Here are 6 crystals of space group P-6m2 with their elastic constant C13, elastic constant C11, maximum atomic spin moment and mean nearest-neighbour distance. The values come from PBEsol calculations run in the unnamed plane-wave code.

| crystal | C13 (GPa) | C11 (GPa) | max. spin moment of an atom (μB) | mean nearest-neighbour distance (Å) |
|---|---|---|---|---|
| TiV2CN2 | 114.84 | 554 | 0.3 | 2.0802 |
| TiTaCN | 98.92 | 524 | 0.3 | 2.1834 |
| GdYN2 | 71.93 | 175 | 6.8 | 2.3169 |
| Mn2CoIrGe2 | 76.72 | 306 | 2.6 | 2.4258 |
| VTl2CS | 37.98 | 125 | 0.7 | 2.4510 |
| Ce2BeAs2Te | 37.13 | 58 | 0.9 | 2.5339 |

Of all the crystals here, Ce2BeAs2Te has the lowest elastic constant C13, 37.13 GPa, and TiV2CN2 the highest, 114.84 GPa. Every crystal holds the same place whether the table is sorted by elastic constant C11 or by elastic constant C13. Averaged over the 3 crystals that contain nitrogen, the elastic constant C13 is 95.23 GPa. For the rest it is 50.61 GPa.

Keep in mind that some of these crystals exist only on paper. Calculations of this kind don't show which ones can be made.